### The maximum gap near the Fermi level, distance to the site's neighbours, substitution energy and change in volume per atom of point defects in crystals that contain carbon

For 15 point defects in crystals that contain carbon, the table shows the maximum gap near the Fermi level, distance to the site's neighbours, substitution energy and change in volume per atom. These were obtained from r2SCAN calculations in the unnamed plane-wave code.

| crystal | crystal structure | defect | max. gap near the Fermi level (eV) | mean distance to neighbours (Å) | substitution energy (eV) | change in volume (%) |
|---|---|---|---|---|---|---|
| LiC | Immm | Ca-doped, −1% biaxial strain in the (001) plane, cell of 64 atoms | 3.38 | 2.53 | 1.04 | 1.9 |
| CdCN2 | R-3m | B-doped, cell of 64 atoms | 2.70 | 1.34 | 0.38 | 0.0 |
| MgCN2 | R-3m | Se-doped, cell of 64 atoms | 3.31 | 1.72 | 5.46 | 3.2 |
| Si3SnC4 | P-43m | Al-doped, cell of 64 atoms | 1.96 | 1.99 | −1.12 | −0.9 |
| BC2N | P222_1 | P-doped, −0.8% biaxial strain in the (010) plane, cell of 32 atoms | 1.70 | 1.75 | 4.23 | 2.2 |
| AgBC4N4 | P-43m | As-doped, cell of 40 atoms | 3.78 | 1.65 | 2.20 | 3.0 |
| HfSiC2 | P6_3mc | Al-doped, +0.8% biaxial strain in the (0001) plane, cell of 32 atoms | 1.36 | 2.07 | 0.70 | 0.3 |
| CN | Pnnm | Ga-doped, cell of 64 atoms | 2.91 | 1.78 | 4.23 | 3.4 |
| ZnCN2 | I-42d | Cd-doped, cell of 48 atoms | 3.66 | 2.21 | 0.78 | 2.0 |
| Ge3C5 | P-43m | B-doped, cell of 64 atoms | 1.39 | 1.74 | 0.00 | −1.6 |
| SiC | R3m | O-doped, cell of 70 atoms | 2.14 | 2.00 | 0.67 | 0.1 |
| ZrSiC2 | P6_3mc | Ta-doped, cell of 32 atoms | 0.73 | 2.05 | 0.63 | −1.1 |
| Si2CN4 | Aea2 | Ge-doped, cell of 28 atoms | 3.11 | 1.65 | 2.99 | −2.2 |
| Al4C3 | R-3m | Sb-doped, cell of 63 atoms | 1.07 | 2.44 | 6.60 | 4.0 |
| In2CS | R3m | Ga-doped, cell of 52 atoms | 0.42 | 1.94 | −0.41 | −0.8 |

Most crystals with a higher substitution energy also have a larger change in volume per atom. The rule is not strict. The tendency fails for Ge-doped Si2CN4 and B-doped CdCN2. Of the two, Ge-doped Si2CN4 has the higher substitution energy, with 2.99 eV against 0.38 eV. But the change in volume per atom of Ge-doped Si2CN4 is smaller: −2.2 % against 0.0 %. The defect energies assume exchange of atoms with the pure elements. The defects are neutral.